Mean nearest-neighbour distance, electron affinity and ionisation energy for a set of films with (11-20) faces that contain tellurium

Listed below are the mean nearest-neighbour distance, electron affinity and ionisation energy of 9 films with (11-20) faces that contain tellurium, as calculated with PBE in VASP 6.6.1.

| crystal | crystal structure | film | mean nearest-neighbour distance (Å) | electron affinity (eV) | ionisation energy (eV) |
|---|---|---|---|---|---|
| Y2Te2O(11-20) | P-6m2 | 4.0 Å | 2.60 | 3.489 | 4.2 |
| HgZnTe2(11-20) | P3m1 | 9.0 Å | 2.68 | 4.051 | 5.2 |
| Pb3TeSeS(11-20) | P3m1 | 8.9 Å | 2.86 | 3.550 | 4.8 |
| CdPbTe2(11-20) | R-3m | 11.2 Å | 2.98 | 4.564 | 4.6 |
| SrPbTe2(11-20) | R-3m | 9.4 Å | 3.12 | 3.026 | 4.6 |
| ZnCd3HgTe5(11-20) | R3m | 6.9 Å | 2.77 | 3.938 | 5.2 |
| Be2Cd2TeS3(11-20) | P3m1 | 5.9 Å | 2.27 | 3.775 | 5.6 |
| MgTe(11-20) | wurtzite | 13.8 Å | 2.78 | 3.296 | 5.9 |
| AuSbTe2(11-20) | R3m | 4.1 Å | 2.70 | 3.869 | 4.0 |

Knowing the electron affinity of a crystal here says little about its mean nearest-neighbour distance. Of all entries, CdPbTe2(11-20) has the largest electron affinity (4.564 eV) and SrPbTe2(11-20) the smallest (3.026 eV). Averaged over the 3 crystals that contain cadmium, the electron affinity is 4.092 eV, against 3.547 eV for the rest.